**Calculated formation energy, mean nearest-neighbour distance and density of crystals of space group Cmmm**

For 11 crystals of space group Cmmm, the table reports formation energy, mean nearest-neighbour distance and density as obtained from calculations with PET-OMat-S. These calculations were carried out in UPET 0.3.1. The mean atomic mass requires no calculation beyond the formula of each crystal.

```json
[
  {"crystal": "CdSn2Pb3Te6", "formation energy (eV/atom)": -0.3455, "mean atomic mass (u)": 145, "mean nearest-neighbour distance (Å)": 3.16, "density (g/cm³)": 7.2},
  {"crystal": "W3Mo", "formation energy (eV/atom)": -0.0039, "mean atomic mass (u)": 162, "mean nearest-neighbour distance (Å)": 2.75, "density (g/cm³)": 16.7},
  {"crystal": "NbMoSi4", "formation energy (eV/atom)": -0.4558, "mean atomic mass (u)": 50, "mean nearest-neighbour distance (Å)": 2.66, "density (g/cm³)": 5.9},
  {"crystal": "Al6CuPt3Ir2", "formation energy (eV/atom)": -0.8178, "mean atomic mass (u)": 100, "mean nearest-neighbour distance (Å)": 2.65, "density (g/cm³)": 11.7},
  {"crystal": "Ti6Co2NiW3", "formation energy (eV/atom)": -0.1956, "mean atomic mass (u)": 85, "mean nearest-neighbour distance (Å)": 2.65, "density (g/cm³)": 9.5},
  {"crystal": "ZrHfCo4Si4", "formation energy (eV/atom)": -0.7775, "mean atomic mass (u)": 62, "mean nearest-neighbour distance (Å)": 2.37, "density (g/cm³)": 7.6},
  {"crystal": "Y3ZrN4", "formation energy (eV/atom)": -1.8163, "mean atomic mass (u)": 52, "mean nearest-neighbour distance (Å)": 2.36, "density (g/cm³)": 6.2},
  {"crystal": "Zr3MoN4", "formation energy (eV/atom)": -1.4135, "mean atomic mass (u)": 53, "mean nearest-neighbour distance (Å)": 2.26, "density (g/cm³)": 7.6},
  {"crystal": "Hf3MoN4", "formation energy (eV/atom)": -1.4398, "mean atomic mass (u)": 86, "mean nearest-neighbour distance (Å)": 2.23, "density (g/cm³)": 12.6},
  {"crystal": "Hf2TiTaN4", "formation energy (eV/atom)": -1.5765, "mean atomic mass (u)": 80, "mean nearest-neighbour distance (Å)": 2.21, "density (g/cm³)": 12.1},
  {"crystal": "Ti3MoN4", "formation energy (eV/atom)": -1.3936, "mean atomic mass (u)": 37, "mean nearest-neighbour distance (Å)": 2.12, "density (g/cm³)": 6.3}
]
```

Of the crystals listed, W3Mo has the highest formation energy, at −0.0039 eV/atom. The lowest formation energy belongs to Y3ZrN4, at −1.8163 eV/atom. In most cases, a higher formation energy goes with a larger mean nearest-neighbour distance. A counterexample is found in Ti3MoN4 and Y3ZrN4. With −1.3936 eV/atom against −1.8163 eV/atom, Ti3MoN4 has the higher formation energy. With 2.12 Å against 2.36 Å, its mean nearest-neighbour distance is still smaller than that of Y3ZrN4. In the series Ti3MoN4 −1.3936 eV/atom, Zr3MoN4 −1.4135 eV/atom, Hf3MoN4 −1.4398 eV/atom, one element moves down a group while the rest stays fixed. The formation energy falls at every step.